We calculated the density of states near the Fermi level and formation energy of 19 crystals of three elements with LDA, using SIESTA 5.4.2, and list them in the table.

| crystal | structure | DOS within 0.2 eV of the Fermi level (states/eV per atom) | formation energy (eV/atom) |
|---|---|---|---|
| NbBiI | P3m1 | 1.161 | -0.2034 |
| Co5RuW2 | Amm2 | 0.858 | -0.1664 |
| Zr2Hf2N3 | R3m | 0.616 | -2.0657 |
| Ag3Pt3Si2 | Pmmm | 0.523 | -0.1324 |
| GaPbTe | R-3m | 0.513 | 0.0088 |
| HfNbN | P4/nmm | 0.472 | -1.5471 |
| MgSnPb | Fmmm | 0.454 | -0.0537 |
| ZrSi2Ge3 | I-4m2 | 0.449 | 0.2495 |
| HfPtTe4 | P2/m | 0.417 | -0.4498 |
| InAuSn | Cm | 0.391 | -0.0889 |
| LiPd2Sn | Heusler | 0.384 | -0.6536 |
| TaNbN2 | C2/m | 0.361 | -1.5881 |
| MoSnS4 | Cm | 0.337 | -0.5883 |
| Hf2BO | R-3m | 0.297 | -1.8619 |
| B2SbN | P3m1 | 0.233 | 0.5048 |
| Si2GeC2 | R3m | 0.213 | 0.5726 |
| YTaC2 | R-3m | 0.171 | -0.6389 |
| Ga2GeS4 | R-3m | 0.159 | -0.6166 |
| Ga2SbP | R3m | 0.036 | -0.1827 |

Of the crystals in the table, NbBiI has the highest density of states near the Fermi level, at 1.161 states/eV per atom, while Ga2SbP has the lowest, at 0.036 states/eV per atom. Knowing the formation energy of one of these crystals tells us little about its density of states near the Fermi level. Averaged over the 3 crystals that contain niobium, the density of states near the Fermi level comes to 0.665 states/eV per atom. For the remaining crystals the mean is 0.378 states/eV per atom.